# Crystals of space group Pm-3m and their calculated bulk modulus, Debye temperature, Young's modulus and elastic constant C44

The following table reports the bulk modulus, Debye temperature, Young's modulus and elastic constant C44 of 6 crystals of space group Pm-3m. All values were computed at the rev-vdW-DF2 level with CP2K.

```
crystal  bulk modulus (GPa)  elastic Debye temperature (K)  Young's modulus (GPa)  C44 (GPa)
Ta3InC               202.75                           58.5                      8          5
Sc3GaGe               58.00                          351.1                     89         19
Sc3GaSi               59.63                          396.6                     95         22
Sc3InC               101.71                          526.5                    199         82
Sc3GaC               104.22                          582.5                    205         79
Ti3InC               151.80                          521.1                    226         79
```

Of all entries, Ta3InC shows the highest bulk modulus, 202.75 GPa, and Sc3GaGe the lowest, 58.00 GPa. The bulk modulus and the Young's modulus appear to be unrelated in this table. Along the series Sc3GaC 104.22 GPa, Sc3GaSi 59.63 GPa, Sc3GaGe 58.00 GPa, in which a single element is replaced by its heavier congener, the bulk modulus falls monotonically. For the 3 crystals that contain indium, the mean bulk modulus amounts to 152.09 GPa. The remaining crystals average 73.95 GPa.